## Table of density of states near the Fermi level, lattice parameter a and density: crystals of space group Pmm2 that contain niobium

The density of states near the Fermi level, lattice parameter a and density of 6 crystals of space group Pmm2 that contain niobium were computed with VASP 6.6.1, using MS2, and are shown in the following table.

```
crystal     DOS within 0.2 eV of the Fermi level (states/eV per atom)   a (Å)  density (g/cm³)
ScHf2Nb                                                         0.857  3.0914              9.7
Nb2W2Si3Ge                                                      0.531  2.9520              9.6
NbWSiGe                                                         0.517  3.0367              9.9
TiNbSiGe                                                        0.501  3.5745              6.4
Ti2NbMoSi4                                                      0.464  3.1642              5.5
TiNbPb2O6                                                       0.266  4.0169              8.4
```

Crystals with a higher density of states near the Fermi level mostly have a smaller lattice parameter a. The tendency does not hold for ScHf2Nb and Nb2W2Si3Ge. With 0.857 states/eV per atom against 0.531 states/eV per atom, ScHf2Nb has the higher density of states near the Fermi level, but with 3.0914 Å against 2.9520 Å, its lattice parameter a is larger.